Estimated Vickers hardness, effective hole mass, Debye temperature and Poisson's ratio of crystals that contain phosphorus from calculation

We calculated the estimated Vickers hardness, effective hole mass, Debye temperature and Poisson's ratio of 13 crystals that contain phosphorus with PBE as implemented in VASP 6.6.1, and the table that follows reports the values obtained.

```
crystal,structure,estimated Vickers hardness (GPa),hole mass (mₑ),elastic Debye temperature (K),Poisson's ratio
Al6AsPN4,Cm,11.47,0.980,665.36,0.2607
Ga6PN5,P31m,13.28,0.368,560.81,0.2480
Al4AsP3,P-4m2,6.83,0.336,490.52,0.2590
Al5SbAs3P,R3m,5.75,0.274,376.26,0.2546
Al2AsP,P2_1/m,5.91,0.263,427.88,0.2545
Al6Sb2As3P,P3m1,5.27,0.260,349.98,0.2602
AlInP2,R3m,5.74,0.246,375.74,0.2699
AlGa4P5,I-4,7.60,0.231,444.06,0.2337
Ga2InP3,P6_3mc,6.24,0.209,364.70,0.2482
Ga3AsP2,I-4m2,7.17,0.150,387.94,0.2267
Ga2In3P5,I-4m2,5.62,0.142,332.98,0.2616
Ga2AsP,R3m,6.88,0.117,369.68,0.2254
AlIn2As2P,I-4m2,4.79,0.089,292.61,0.2688
```

A general tendency emerges from the data, in that a higher Debye temperature is usually found in crystals with a larger effective hole mass. An exception to the trend appears when Al6Sb2As3P is compared with Ga3AsP2. The effective hole mass of Al6Sb2As3P, 0.260 mₑ, is larger than that of Ga3AsP2, 0.150 mₑ, and still its Debye temperature is lower, 349.98 K against 387.94 K.